# Project table of crystals of space group Fmmm that contain nitrogen with lattice parameter a and lattice parameter b

We ran PBEsol calculations in Quantum ESPRESSO 7.5 on 8 crystals of space group Fmmm that contain nitrogen and collected their lattice parameter a and lattice parameter b in the table below.

| crystal | a (Å) | b (Å) |
|---|---|---|
| TiTaN2O | 7.3847 | 7.5838 |
| BaCo2CN | 8.5319 | 8.5810 |
| Ca2LiMg2B3N6 | 6.8361 | 9.0586 |
| TaAlN2O | 7.5865 | 7.7259 |
| V2FeCo5N2 | 7.2686 | 7.3168 |
| TaSbN2O | 7.7053 | 8.0313 |
| LaTaN2O | 7.8570 | 7.9732 |
| YScAl2N4 | 6.2807 | 8.6968 |

Do not look for a trend between the lattice parameter b and the lattice parameter a here, because the table does not show one.